Sheets that contain gallium and their ionisation energy, electron affinity and band gap

Calculations with VASP at the HSE03 level have now been completed for 9 sheets that contain gallium, and the table gives their ionisation energy, electron affinity and band gap. The crystal structures used here had been relaxed beforehand with PBE.

```
crystal      ionisation energy (eV)  electron affinity (eV)  band gap (eV)
GaBi2SbTe6                     5.35                    4.71           0.64
GaTe                           5.62                    3.70           1.92
GaP                            5.69                    3.71           1.98
GaSe                           6.20                    3.72           2.48
Ga7InSe5S3                     6.34                    3.89           2.44
Ga2SeS                         6.40                    3.70           2.69
Ga4In4Se5S3                    6.40                    4.19           2.21
Ga2In6Se5S3                    6.43                    4.24           2.19
GaS                            6.67                    3.62           3.05
```

With some exceptions, the crystals whose band gap is larger also show a higher ionisation energy. For GaSe and Ga2In6Se5S3, things go the other way: GaSe leads in band gap with 2.48 eV against 2.19 eV, but its ionisation energy is lower, at 6.20 eV compared with 6.43 eV. On average, the band gap comes to 2.52 eV for the 5 crystals that contain sulfur, against 1.75 eV for the rest.